**Band gap, surface energy and mean nearest-neighbour distance of films with (10-10) faces from calculation**

We calculated the band gap, surface energy and mean nearest-neighbour distance of 6 films with (10-10) faces with r2SCAN+D4 in the unnamed code. The results are collected in the table.

```
crystal        crystal structure    film  band gap (eV)  surface energy (J/m²)  mean nearest-neighbour distance (Å)
CdTe(10-10)             wurtzite   8.1 Å          1.819                  0.305                                2.761
CdS(10-10)              wurtzite  10.7 Å          1.881                  0.512                                2.480
In2S3(10-10)                R-3c   5.7 Å          2.325                  0.495                                2.423
AlP(10-10)              wurtzite  10.0 Å          2.172                  1.028                                2.314
LaCuO2(10-10)               R-3m   7.8 Å          0.000                  1.801                                1.894
GaCuO2(10-10)               R-3m   4.3 Å          0.000                  2.218                                1.829
```

Crystals with a larger mean nearest-neighbour distance mostly have a lower surface energy. CdS(10-10) and In2S3(10-10) run against this tendency. The mean nearest-neighbour distance is 2.480 Å for CdS(10-10) and 2.423 Å for In2S3(10-10), but the surface energy of CdS(10-10), 0.512 J/m², is higher than that of In2S3(10-10), 0.495 J/m².